# Calculated substitution energy and distance to the site's neighbours for indium-doped crystals

For 16 indium-doped crystals we calculated the substitution energy and distance to the site's neighbours with PBEsol in the unnamed plane-wave code, and the results are gathered in the table below.

| crystal | crystal structure | defect | substitution energy (eV) | mean distance to neighbours (Å) |
|---|---|---|---|---|
| CuAg5Sn2 | Pm | In-doped, cell of 32 atoms | -0.16 | 2.906 |
| Sn3PbSe4 | Pm-3m | In-doped, cell of 32 atoms | 0.17 | 3.002 |
| SiGe4Sn5 | R3m | In-doped, cell of 30 atoms | 0.19 | 2.748 |
| Si3Sn | R-3m | In-doped, cell of 32 atoms | 0.36 | 2.531 |
| Mo3Sn | Pm-3n | In-doped, cell of 32 atoms | 0.42 | 2.829 |
| GaP | R-3m | In-doped, cell of 52 atoms | 0.52 | 2.530 |
| MnAl12 | Im-3 | In-doped, cell of 26 atoms | 0.64 | 2.852 |
| IrSnSe | P2_1/c | In-doped, cell of 36 atoms | 0.82 | 2.725 |
| GeS2 | Fdd2 | In-doped, cell of 36 atoms | 0.89 | 2.470 |
| Si5Ge | P-3m1 | In-doped, cell of 48 atoms | 1.17 | 2.514 |
| ZrTiSi2 | Pmc2_1 | In-doped, cell of 32 atoms | 2.24 | 2.749 |
| TaMo3N4 | P-3m1 | In-doped, cell of 32 atoms | 3.18 | 2.341 |
| MgTi2O5 | Cmcm | In-doped, cell of 48 atoms | 3.81 | 2.140 |
| ScS | rock salt | In-doped, cell of 54 atoms | 4.00 | 2.696 |
| CoSi | CsCl type | In-doped, cell of 32 atoms | 5.33 | 2.618 |
| HfTi3O8 | C222 | In-doped, cell of 36 atoms | 7.02 | 2.148 |

The distance to the site's neighbours and the substitution energy broadly move in opposite directions here, with a larger distance to the site's neighbours typically paired with a lower substitution energy. In-doped ZrTiSi2 and In-doped Si3Sn break the pattern: In-doped ZrTiSi2 has the larger distance to the site's neighbours of the two (2.749 Å versus 2.531 Å), and still its substitution energy (2.24 eV) is higher than that of In-doped Si3Sn (0.36 eV). Looking at the substitution energy, the values span from -0.16 eV for In-doped CuAg5Sn2 to 7.02 eV for In-doped HfTi3O8.

All defects here are neutral, and the energies are given for atoms exchanged with the pure elements.